All entries are calculated values: the band gap, effective hole mass and effective electron mass of 13 crystals that contain aluminium, computed with mBJ using VASP 6.6.1. The calculations were performed on structures relaxed beforehand with r2SCAN.

<table>
<tr><th>crystal</th><th>structure</th><th>band gap (eV)</th><th>hole mass (mₑ)</th><th>electron mass (mₑ)</th></tr>
<tr><td>BaHfAl2O6</td><td>P4/mmm</td><td>3.35</td><td>2.45</td><td>0.687</td></tr>
<tr><td>SrAl2PbO6</td><td>R32</td><td>0.60</td><td>2.42</td><td>0.437</td></tr>
<tr><td>NbAlO4</td><td>Cmmm</td><td>2.35</td><td>1.94</td><td>1.112</td></tr>
<tr><td>TaNb3Al4O16</td><td>Immm</td><td>2.48</td><td>1.89</td><td>1.206</td></tr>
<tr><td>ScAl3B4N8</td><td>Pm</td><td>3.46</td><td>1.84</td><td>1.467</td></tr>
<tr><td>Y3Al4N7</td><td>C2/m</td><td>2.08</td><td>0.70</td><td>0.454</td></tr>
<tr><td>AlInSe3</td><td>R-3</td><td>1.02</td><td>0.64</td><td>0.101</td></tr>
<tr><td>AlGa2In3N6</td><td>Cm</td><td>2.04</td><td>0.57</td><td>0.204</td></tr>
<tr><td>Sc2AlN3</td><td>Immm</td><td>1.46</td><td>0.45</td><td>0.428</td></tr>
<tr><td>Al4AsP3</td><td>I-42m</td><td>2.22</td><td>0.39</td><td>0.345</td></tr>
<tr><td>CaAlSbO</td><td>P6_3mc</td><td>1.92</td><td>0.34</td><td>0.306</td></tr>
<tr><td>CaAlBiO</td><td>P6_3mc</td><td>1.73</td><td>0.26</td><td>0.293</td></tr>
<tr><td>AlGaInSb3</td><td>P3m1</td><td>0.49</td><td>0.13</td><td>0.060</td></tr>
</table>

Effective electron mass and band gap are positively correlated in this set: crystals whose effective electron mass is larger mostly have a larger band gap. SrAl2PbO6 and AlGa2In3N6 run counter to this tendency. With 0.437 mₑ, SrAl2PbO6 has a larger effective electron mass than AlGa2In3N6 with 0.204 mₑ, but a smaller band gap: 0.60 eV compared with 2.04 eV. Among the entries, 3 crystals contain indium. Their mean band gap is 1.18 eV, against 2.17 eV for the rest of the table. No crystal in the table exceeds the band gap of ScAl3B4N8 (3.46 eV), and none falls below that of AlGaInSb3 (0.49 eV).